Calculated volume per atom, elastic constant C13 and transverse speed of sound of crystals that contain oxygen

The table lists the volume per atom, elastic constant C13 and transverse speed of sound of 7 crystals that contain oxygen. All values were calculated with r2SCAN in the unnamed code.

```
crystal    structure  volume per atom (Å³)  C13 (GPa)  transverse speed of sound (km/s)
SrWO4       I4_1/amd                 16.90      38.76                              2.05
ScAlO3           R3c                  9.76      98.48                              5.19
GaInCu2O4      P-3m1                 12.27     111.20                              2.71
ScGaIn2O6      P-6m2                 12.16     118.71                              3.45
SiO2           I-42d                 14.89      16.21                              3.75
ScAlIn2O6      P-6m2                 11.86     119.91                              3.69
Sr3MgO4       P4/mmm                 15.61      50.47                              3.64
```

In most cases, a larger volume per atom goes with a lower elastic constant C13. There may be exceptions. Compare ScGaIn2O6 with ScAlO3. The volume per atom is larger for ScGaIn2O6 (12.16 Å³) than for ScAlO3 (9.76 Å³). But the elastic constant C13 of ScGaIn2O6 (118.71 GPa) is higher than that of ScAlO3 (98.48 GPa). Of all the crystals, SrWO4 has the largest volume per atom (16.90 Å³). ScAlO3 has the smallest volume per atom (9.76 Å³). We split the table into two groups. The 3 crystals that contain scandium have a mean volume per atom of 11.26 Å³. The others average 14.92 Å³.